Elastic constant C13 and estimated Vickers hardness of crystals that contain boron

This table covers 9 crystals that contain boron. For each, it gives the elastic constant C13 and estimated Vickers hardness, calculated with GFN1-xTB in tblite 0.8.0.

| crystal | structure | C13 (GPa) | estimated Vickers hardness (GPa) |
|---|---|---|---|
| AlB3AsP3 | P3m1 | 49 | 12 |
| B4SbAs2P | R3m | 58 | 17 |
| B4SbAsP2 | R3m | 58 | 17 |
| B5SbAs2P2 | R3m | 57 | 18 |
| B4AsP3 | R3m | 56 | 20 |
| B4P3N | P6_3mc | 53 | 25 |
| B2PN | P3m1 | 80 | 26 |
| B2PN | P-4m2 | 135 | 29 |
| B3PN2 | I-4m2 | 151 | 35 |

In most cases, a higher elastic constant C13 goes with a higher estimated Vickers hardness. B4SbAs2P and B4P3N go against this trend. The elastic constant C13 of B4SbAs2P is higher (58 GPa against 53 GPa). Yet its estimated Vickers hardness is lower: 17 GPa against 25 GPa.